Computed minimum direct gaps of crystals of two elements

The following table reports calculated values of the minimum direct gaps for 9 crystals of two elements, obtained at the HSE06@PBE level in GPAW. Before these calculations, all structures were relaxed using PBEsol. Only the mean atomic mass is independent of the calculations, being determined by the formula alone.

| crystal | structure | mean atomic mass (u) | minimum direct gap (eV) |
|---|---|---|---|
| Si13Ge | Cm | 31.27 | 1.6 |
| NaS | P-62m | 27.52 | 2.9 |
| CdO2 | Pa-3 | 48.14 | 3.1 |
| CsH | rock salt | 66.96 | 3.1 |
| PbBr2 | fluorite | 122.34 | 3.9 |
| SnF2 | fluorite | 52.24 | 4.5 |
| Si3N4 | Fd-3m | 20.04 | 4.8 |
| SnF2 | P2_12_12_1 | 52.24 | 4.8 |
| MgO | P4_2/mnm | 20.15 | 5.1 |

Knowing the mean atomic mass of a crystal in this set says little about its minimum direct gap, since the two vary without any evident pattern. At one end of the range of minimum direct gaps stands MgO with 5.1 eV, at the other Si13Ge with 1.6 eV.